# Crystals that contain silver: minimum optical phonon frequency, volume per atom and c-axis lattice thermal conductivity at 300 K

For 13 crystals that contain silver, the minimum optical phonon frequency, volume per atom and c-axis lattice thermal conductivity at 300 K were calculated with PBEsol. The calculations were done in the unnamed plane-wave code. The table shows the results.

```
crystal             min. optical phonon at Γ (cm⁻¹)  volume per atom (Å³)  c-axis lattice thermal conductivity at 300 K (W/(m K))
Mg2AlAgSe4 (I-42m)                             42.5                 25.09                                                     2.4
InCd2AgSe4 (I-42m)                             33.6                 27.70                                                     3.0
TlCd2AgSe4 (I-42m)                             33.6                 28.27                                                     2.9
Cu2AgSbSe4 (I-42m)                             33.2                 23.51                                                     1.4
Tl2CuAgTe4 (I-4)                               33.0                 32.33                                                     2.8
GaCd2AgSe4 (I-42m)                             32.8                 26.17                                                     2.4
MgAg2SnTe4 (I-42m)                             28.6                 32.69                                                     1.2
CdAg2SnTe4 (I-42m)                             28.2                 32.82                                                     1.7
CdAg2SiTe4 (I-42m)                             27.4                 30.52                                                     1.2
CdAg2GeTe4 (I-42m)                             27.2                 31.22                                                     1.2
AlAgHg2Te4 (I-42m)                             25.3                 32.10                                                     1.0
InAgHg2Te4 (I-42m)                             25.2                 33.74                                                     1.4
Cu2AgPSe4 (I-42m)                              17.1                 21.20                                                     0.7
```

In most cases, a higher c-axis lattice thermal conductivity at 300 K goes with a higher minimum optical phonon frequency. Comparing InAgHg2Te4 and MgAg2SnTe4 shows an exception. The c-axis lattice thermal conductivity at 300 K is higher for InAgHg2Te4 (1.4 W/(m K)) than for MgAg2SnTe4 (1.2 W/(m K)). The minimum optical phonon frequency, however, is lower for InAgHg2Te4 (25.2 cm⁻¹) than for MgAg2SnTe4 (28.6 cm⁻¹). GaCd2AgSe4 and Cu2AgSbSe4 also do not follow the tendency. Of the two, GaCd2AgSe4 has the higher c-axis lattice thermal conductivity at 300 K, 2.4 W/(m K) compared with 1.4 W/(m K). Its minimum optical phonon frequency, however, is lower. It is 32.8 cm⁻¹ for GaCd2AgSe4 and 33.2 cm⁻¹ for Cu2AgSbSe4. The crystals GaCd2AgSe4 2.4 W/(m K), InCd2AgSe4 3.0 W/(m K), TlCd2AgSe4 2.9 W/(m K) differ in only one element. The c-axis lattice thermal conductivity at 300 K does not follow a simple trend down the group.